## Work function and net spin moment per atom of films that contain nickel

Here, 16 films that contain nickel are listed with their work function and net spin moment per atom. Each value was computed with r2SCAN in VASP 6.6.1. The crystal structures had been relaxed with PBE before these calculations.

| crystal | crystal structure | film | work function (eV) | net moment per atom (μB) |
|---|---|---|---|---|
| MnNi(110) | CsCl type | 8.3 Å | 4.483 | 2.33 |
| MnFeNi2(100) | I-4m2 | 3.6 Å | 4.006 | 2.27 |
| Fe3CoNi2(010) | C2/m | 3.6 Å | 4.585 | 2.13 |
| Fe2NiRu(110) | P4/mmm | 8.4 Å | 4.766 | 2.07 |
| FeNi(11-20) | R-3m | 7.6 Å | 4.176 | 1.85 |
| Fe2Ni2Pt(100) | – | 7 Å, Pt at the surface | 4.784 | 1.58 |
| Co2NiIr(110) | Pmmm | 8.4 Å | 5.080 | 1.41 |
| MnNiAs(110) | half-Heusler | 10.0 Å | 4.545 | 1.35 |
| FeNi2Pt(110) | Pmmm | 4.2 Å | 5.110 | 1.31 |
| CoNiCu(010) | Imm2 | 3.6 Å | 4.712 | 0.91 |
| Ni3Pd(111) | – | 8 Å, Ni at the surface | 4.681 | 0.73 |
| Ni4Pt3(100) | C2/m | 10.7 Å | 5.120 | 0.65 |
| CoNiCuSn(010) | P2_1/m | 4.3 Å | 4.579 | 0.55 |
| VNiSi(110) | half-Heusler | 3.9 Å | 4.522 | 0.33 |
| La2Ni2SiC3(010) | – | 9 Å, Si at the surface | 4.210 | 0.10 |
| NiMoSi(110) | half-Heusler | 4.0 Å | 4.587 | 0.00 |

The table spans values of the work function from 4.006 eV to 5.120 eV. The top value is found for Ni4Pt3(100). The bottom value is found for MnFeNi2(100). The net spin moment per atom does not show a clear connection to the work function here.